Table of calculated lattice parameter c and volume per atom: crystals of space group P6_3/mmc that contain lead

We calculate the lattice parameter c and volume per atom of 6 crystals of space group P6_3/mmc that contain lead with LDA, using SIESTA 5.4.2, and collect the values in the table below. The mean atomic mass in the table follows from the formula and is not a calculated result.

| crystal | mean atomic mass (u) | c (Å) | volume per atom (Å³) |
|---|---|---|---|
| PbTe | 167.4 | 6.4663 | 40.928 |
| LiSnPb | 110.9 | 6.3211 | 25.064 |
| LiGePb | 95.6 | 6.0507 | 21.693 |
| LiSiPb | 80.7 | 5.8711 | 20.452 |
| Mg2PtPb | 112.7 | 8.3354 | 19.974 |
| AgPbB | 108.6 | 8.0962 | 18.364 |

In general, the lattice parameter c rises with the mean atomic mass, although not in every case. Counter to this tendency, the lattice parameter c of PbTe (6.4663 Å) is smaller than that of Mg2PtPb (8.3354 Å), even though the mean atomic mass of PbTe is higher (167.4 u vs 112.7 u). In the series LiSiPb 5.8711 Å, LiGePb 6.0507 Å, LiSnPb 6.3211 Å, one element moves down its group from entry to entry, and the lattice parameter c increases every time.